Ionisation energy and minimum direct gap across films with (010) faces

The table lists ionisation energy and minimum direct gap for 10 films with (010) faces, calculated at the r2SCAN+rVV10 level with the unnamed plane-wave code. Before these calculations, each structure was relaxed with r2SCAN.

```
crystal             crystal structure    film  ionisation energy (eV)  minimum direct gap (eV)
PbSO3(010)                     P2_1/m   5.3 Å                   6.399                      3.8
AlGaO3(010)                        Cc   8.4 Å                   7.405                      3.7
Al2Ga2AsP3(010)                    Cm   7.9 Å                   5.736                      1.9
GaIn3P4(010)                       Cm   8.2 Å                   5.506                      1.7
TaVO5(010)                     P2_1/m   9.3 Å                   6.680                      1.5
Cd2Hg3Te3Se2(010)                  Cm   9.2 Å                   5.456                      1.2
SnPb4Te2S3(010)                  I4mm   9.3 Å                   4.133                      0.5
ZnCd2Hg3Te3S3(010)                 Cm  19.5 Å                   5.453                      0.4
CdPbAsP(010)                       Cc  12.9 Å                   5.134                      0.4
Cu2GeSe3(010)                      Cc  17.9 Å                   4.926                      0.2
```

The minimum direct gap ranges from 0.2 eV for Cu2GeSe3(010) to 3.8 eV for PbSO3(010). Minimum direct gap and ionisation energy tend to increase together across the table. The trend does not hold for Al2Ga2AsP3(010) and TaVO5(010): with a larger minimum direct gap (1.9 eV against 1.5 eV), Al2Ga2AsP3(010) has a lower ionisation energy (5.736 eV against 6.680 eV). The 3 crystals that contain oxygen have a mean minimum direct gap of 3.0 eV, against 0.9 eV for the rest.